Data on crystals of the CsCl type: density of states near the Fermi level, volume per atom, Drude plasma energy and density

Listed here are 6 crystals of the CsCl type with their density of states near the Fermi level, volume per atom, Drude plasma energy and density. All values were calculated with WC in SIESTA.

| crystal | DOS within 0.2 eV of the Fermi level (states/eV per atom) | volume per atom (Å³) | Drude plasma energy (eV) | density (g/cm³) |
|---|---|---|---|---|
| MgAu | 0.27 | 17.5 | 8.9 | 10.517 |
| MgTl | 0.38 | 24.3 | 8.8 | 7.814 |
| MgAg | 0.28 | 17.8 | 8.6 | 6.153 |
| SrTl | 0.57 | 33.1 | 5.5 | 7.329 |
| LuMg | 1.13 | 24.7 | 4.6 | 6.695 |
| YMg | 1.24 | 26.6 | 3.7 | 3.538 |

In general, a higher Drude plasma energy goes with a lower density of states near the Fermi level in this table, though not in every case. This does not hold for MgTl and MgAg. The Drude plasma energy of MgTl is higher (8.8 eV against 8.6 eV), while its density of states near the Fermi level is higher (0.38 states/eV per atom against 0.28 states/eV per atom).